### Table of volume per atom and minimum direct gap for crystals of space group P3m1

The following table holds calculated volume per atom and minimum direct gap for 7 crystals of space group P3m1. The calculations used r2SCAN and were run in VASP.

| crystal | volume per atom (Å³) | minimum direct gap (eV) |
|---|---|---|
| YScGaN3 | 11.80 | 2.23 |
| MgBeHgS3 | 20.86 | 1.68 |
| Sc2BN3 | 11.93 | 2.40 |
| CsLiSO | 25.70 | 1.27 |
| ScBN2 | 10.24 | 2.50 |
| AlGaTlP3 | 22.52 | 0.90 |
| Al3Ga2In3N8 | 12.56 | 0.90 |

No crystal here exceeds CsLiSO in volume per atom, and none falls below ScBN2. On the whole, a larger volume per atom goes with a smaller minimum direct gap. CsLiSO and Al3Ga2In3N8 depart from this pattern. The volume per atom is larger for CsLiSO (25.70 Å³) than for Al3Ga2In3N8 (12.56 Å³), yet the minimum direct gap of CsLiSO, at 1.27 eV, is larger than the 0.90 eV found for Al3Ga2In3N8. A mean volume per atom of 11.63 Å³ is found for the 4 crystals that contain nitrogen, compared with 23.03 Å³ for the rest.